Table of change in volume per atom, substitution energy, distance to the site's neighbours and maximum gap near the Fermi level for oxygen-doped crystals

Below are change in volume per atom, substitution energy, distance to the site's neighbours and maximum gap near the Fermi level of 10 oxygen-doped crystals. All values were calculated with PBEsol using Quantum ESPRESSO 7.5.

| crystal | crystal structure | defect | change in volume (%) | substitution energy (eV) | mean distance to neighbours (Å) | max. gap near the Fermi level (eV) |
|---|---|---|---|---|---|---|
| Sc3AlN4 | Pmmm | O-doped, +0.75% biaxial strain in the (100) plane, cell of 32 atoms | -0.333 | -3.1 | 2.24 | 0.4 |
| Sc2AlN3 | P-3m1 | O-doped, cell of 24 atoms | -0.377 | -2.7 | 2.20 | 0.4 |
| YSc2AlN4 | Cm | O-doped, cell of 32 atoms | -0.745 | -2.9 | 2.29 | 0.4 |
| AgCl | R-3m | O-doped, +2.4% biaxial strain in the (111) plane, cell of 32 atoms | -1.486 | 1.4 | 2.43 | 0.5 |
| Ge3N4 | Fd-3m | O-doped, cell of 28 atoms | 1.288 | -1.2 | 2.07 | 1.7 |
| ScInN2 | R-3m | O-doped, cell of 28 atoms | 0.219 | -1.8 | 2.33 | 2.0 |
| GaAlN2 | P-4m2 | O-doped, cell of 32 atoms | 0.886 | -0.6 | 1.99 | 2.4 |
| Al2GaN3 | I4/mmm | O-doped, cell of 30 atoms | 1.878 | -0.7 | 2.13 | 2.5 |
| Al2GaF9 | Cmmm | O-doped, cell of 24 atoms | 0.520 | 3.8 | 1.84 | 3.9 |
| SrF2 | fluorite | O-doped, cell of 24 atoms | 0.481 | 4.6 | 2.51 | 5.4 |

A higher substitution energy tends to go with a larger maximum gap near the Fermi level in this set. Compare O-doped AgCl with O-doped ScInN2: substitution energy 1.4 eV and -1.8 eV, maximum gap near the Fermi level 0.5 eV and 2.0 eV. Here the higher substitution energy comes with the smaller maximum gap near the Fermi level. The substitution energy is highest for O-doped SrF2 at 4.6 eV and lowest for O-doped Sc3AlN4 at -3.1 eV. Mean substitution energy: -1.9 eV for the 7 entries that contain nitrogen, 3.3 eV for the rest.

Energies are given for neutral defects, with atoms exchanged with the pure elements.